The surface energy, band gap, density of states near the Fermi level and work function of films with (11-20) faces

For 13 films with (11-20) faces, we calculated the surface energy, band gap, density of states near the Fermi level and work function with r2SCAN, using VASP 6.6.1. The results are collected in the table below.

<table>
<tr><th>crystal</th><th>crystal structure</th><th>film</th><th>surface energy (J/m²)</th><th>band gap (eV)</th><th>DOS within 0.2 eV of the Fermi level (states/eV per atom)</th><th>work function (eV)</th></tr>
<tr><td>Ti2TaW3(11-20)</td><td>P3m1</td><td>6.7 Å</td><td>2.8</td><td>0.00</td><td>1.24</td><td>4.76</td></tr>
<tr><td>NbS(11-20)</td><td>WC type</td><td>6.5 Å</td><td>1.3</td><td>0.00</td><td>0.56</td><td>3.97</td></tr>
<tr><td>CaSi2(11-20)</td><td>R-3m</td><td>3.8 Å</td><td>1.0</td><td>0.00</td><td>0.34</td><td>3.02</td></tr>
<tr><td>WMoC2(11-20)</td><td>P-6m2</td><td>4.3 Å</td><td>3.8</td><td>0.00</td><td>0.61</td><td>4.41</td></tr>
<tr><td>InAgSn(11-20)</td><td>P3m1</td><td>3.5 Å</td><td>0.6</td><td>0.00</td><td>0.74</td><td>4.45</td></tr>
<tr><td>BaAlSi(11-20)</td><td>P-6m2</td><td>10.7 Å</td><td>0.9</td><td>0.00</td><td>0.55</td><td>3.15</td></tr>
<tr><td>ScBC(11-20)</td><td>P6_3/mmc</td><td>8.7 Å</td><td>2.2</td><td>0.00</td><td>0.31</td><td>3.40</td></tr>
<tr><td>Cu2Ag(11-20)</td><td>P-3m1</td><td>5.4 Å</td><td>1.3</td><td>0.00</td><td>0.39</td><td>4.26</td></tr>
<tr><td>Zr2Ti2C3N(11-20)</td><td>R-3m</td><td>6.3 Å</td><td>3.0</td><td>0.00</td><td>0.43</td><td>3.04</td></tr>
<tr><td>ScTe(11-20)</td><td>NiAs type</td><td>18.2 Å</td><td>0.7</td><td>0.00</td><td>0.72</td><td>3.38</td></tr>
<tr><td>ThLuAl6(11-20)</td><td>P-6m2</td><td>9.4 Å</td><td>1.4</td><td>0.00</td><td>0.49</td><td>3.77</td></tr>
<tr><td>MgSc2N(11-20)</td><td>P6_3/mmc</td><td>4.8 Å</td><td>1.5</td><td>0.00</td><td>1.11</td><td>3.23</td></tr>
<tr><td>HfB2(11-20)</td><td>P6/mmm</td><td>6.3 Å</td><td>3.7</td><td>0.00</td><td>0.33</td><td>4.29</td></tr>
</table>

In this table, the work function shows no clear dependence on the surface energy.